## Data set: substitution energy and change in volume per atom of selenium-doped crystals

Here we report the substitution energy and change in volume per atom for 17 selenium-doped crystals, all calculated with PET-MAD-S 1.6 using UPET.

| crystal | crystal structure | defect | substitution energy (eV) | change in volume (%) |
|---|---|---|---|---|
| GaIn2Sb3 | Imm2 | Se-doped, cell of 30 atoms | −0.3 | −0.47 |
| MoP | WC type | Se-doped, cell of 36 atoms | 1.5 | 0.88 |
| Al2Ga3As5 | R3m | Se-doped, cell of 40 atoms | −0.2 | 0.54 |
| NbN | NiAs type | Se-doped, cell of 36 atoms | 5.1 | 3.73 |
| Ti2N | I4_1/amd | Se-doped, cell of 30 atoms | 4.8 | 4.89 |
| AlGaSbAs | R3m | Se-doped, cell of 28 atoms | −0.7 | −1.04 |
| LaIrP | I4_1md | Se-doped, cell of 30 atoms | 0.3 | 0.85 |
| Al2GaSb3 | Imm2 | Se-doped, cell of 30 atoms | −0.5 | −1.03 |
| Al2SbAs | P-4m2 | Se-doped, cell of 32 atoms | −0.3 | 0.27 |
| InAlSb2 | P-4m2 | Se-doped, cell of 32 atoms | −0.6 | −0.90 |
| InBP2 | R3m | Se-doped, cell of 28 atoms | −0.1 | 0.81 |
| GaB2P3 | P3m1 | Se-doped, cell of 24 atoms | 0.3 | 1.17 |
| Y2AsBr3 | P4/mmm | Se-doped, cell of 24 atoms | −1.6 | 0.15 |
| AlGaSbP | R3m | Se-doped, cell of 28 atoms | −0.1 | 1.79 |
| Al2AsP | P-4m2 | Se-doped, cell of 32 atoms | −0.5 | 0.11 |
| HgTe | zinc blende | Se-doped, cell of 32 atoms | 0.0 | −1.11 |
| Ga3Sb2As | P3m1 | Se-doped, cell of 24 atoms | −0.3 | −0.77 |

The change in volume per atom and the substitution energy tend to rise together: a larger change in volume per atom usually comes with a higher substitution energy. Compare Se-doped Y2AsBr3 with Se-doped HgTe: Se-doped Y2AsBr3 has a larger change in volume per atom (0.15 % against −1.11 %), and still its substitution energy is lower (−1.6 eV against 0.0 eV). Each defect energy describes a neutral defect whose atoms come from or go to the pure elements.